Band gaps across crystals that contain zinc

Below are band gaps of 12 crystals that contain zinc. None of the values is measured. They were computed in FLEUR with PBE. The geometries are LDA-relaxed. Unlike the other columns, the mean atomic mass is taken from the formula. Band gaps from PBE are typically too small compared with measurement.

| crystal | band gap (eV) | mean atomic mass (u) |
|---|---|---|
| ScZnAlO4 (Imma) | 3.62 | 29 |
| MgZnO2 (Cmmm) | 2.15 | 30 |
| Zn4TeO7 (F-43m) | 0.00 | 42 |
| MgHf2ZnO6 (R3) | 4.71 | 54 |
| ZnSe (wurtzite) | 1.53 | 72 |
| ZnSe (zinc blende) | 1.49 | 72 |
| Zn8Cd2Te3Se4S3 (Pm) | 0.76 | 77 |
| ZnPd (R-3m) | 0.00 | 86 |
| ZnAg (R-3m) | 0.00 | 87 |
| Sm2YZn4Cd (R-3m) | 0.00 | 95 |
| Zn5CdTe6 (P3m1) | 1.20 | 100 |
| ZnSnTe2 (I4/mcm) | 0.00 | 110 |

The trend is negative. A larger band gap usually comes with a lower mean atomic mass. Compare Zn5CdTe6 with Zn4TeO7. The band gap of Zn5CdTe6 is larger, at 1.20 eV against 0.00 eV. The mean atomic mass of Zn5CdTe6 is higher, at 100 u against 42 u. This breaks the trend. MgHf2ZnO6 and MgZnO2 form another exception. MgHf2ZnO6 has the larger band gap, at 4.71 eV against 2.15 eV. Yet its mean atomic mass is higher, at 54 u against 30 u. The 4 crystals that contain oxygen have a mean band gap of 2.62 eV. The others average 0.62 eV.